Crystals that contain antimony and their calculated formation energy and band gap

Listed here are 8 crystals that contain antimony together with their formation energy and band gap, which were computed with PBEsol using Quantum ESPRESSO. The mean atomic mass is fixed by the formula of each crystal and is therefore not a calculated quantity.

| crystal | formation energy (eV/atom) | band gap (eV) | mean atomic mass (u) |
|---|---|---|---|
| Ca2SbI (R-3m) | -1.35 | 1.009 | 82.20 |
| Al6GaSbAs6 (Cm) | -0.36 | 1.025 | 57.35 |
| Al3In2Sb2As3 (Cm) | -0.21 | 0.585 | 77.89 |
| Al3InSb2As2 (Fmm2) | -0.21 | 0.469 | 73.64 |
| Al3Sb2As (I-4m2) | -0.20 | 0.892 | 66.56 |
| Al4Sb3As (I-42m) | -0.19 | 0.993 | 68.52 |
| Ga2In4Sb3As3 (C2) | -0.14 | 0.000 | 99.06 |
| Ga2InSb3 (Cmc2_1) | -0.09 | 0.000 | 103.26 |

There is a general tendency for the formation energy to be lower in crystals whose band gap is larger. The tendency does not hold for every pair. Al4Sb3As has the larger band gap (0.993 eV against 0.469 eV for Al3InSb2As2), yet its formation energy of -0.19 eV/atom is higher than that of Al3InSb2As2, at -0.21 eV/atom. Ca2SbI and Al6GaSbAs6 have nearly the same band gap, 1.009 eV and 1.025 eV, but clearly different values of the formation energy, -1.35 eV/atom and -0.36 eV/atom. Among the 4 crystals that contain indium, the band gap averages 0.263 eV, whereas the others give a mean of 0.980 eV.